For 13 point defects in crystals that contain oxygen, maximum gap near the Fermi level, distance to the site's neighbours and change in volume per atom were calculated with VASP at the r2SCAN level, and the results are collected below.

```
crystal    crystal structure                      defect  max. gap near the Fermi level (eV)  mean distance to neighbours (Å)  change in volume (%)
TaVO5                   Pmm2                       10% N                                 0.3                            1.709                   0.5
AlCuO2              P6_3/mmc                      25% Pb                                 0.7                            2.313                  12.7
AlFeBi2O6                 R3  Ti-doped, cell of 40 atoms                                 1.6                            2.045                  -2.1
ZrO2                  Pca2_1                     12.5% N                                 1.8                            2.189                   1.5
ZnSnO3                   R3c  Si-doped, cell of 40 atoms                                 2.0                            1.854                  -3.0
AlInO3                   R3m                    14.3% Ge                                 2.7                            1.978                  -1.0
TaAlO4                  Pbcn                    6.25% Cl                                 3.7                            2.376                   4.5
Mg7ZnO8                 P2/m                    6.25% Cl                                 3.9                            2.364                   7.0
ZrHf3O8                 Amm2  Ta-doped, cell of 24 atoms                                 3.9                            2.005                  -0.3
ZnAl2O4               spinel                    12.5% Ga                                 4.3                            1.953                   0.8
HfSiO4              I4_1/amd                      25% Na                                 4.6                            2.354                   3.6
NaCNO                    R3m                    12.5% Mg                                 4.9                            2.152                  -0.2
SiO2                P4_2/mnm  Ge-doped, cell of 24 atoms                                 5.4                            1.856                   2.4
```

Here, change in volume per atom seems unrelated to maximum gap near the Fermi level. The largest maximum gap near the Fermi level in the table belongs to Ge-doped SiO2, at 5.4 eV, and the smallest to TaVO5 with 10% N, at 0.3 eV.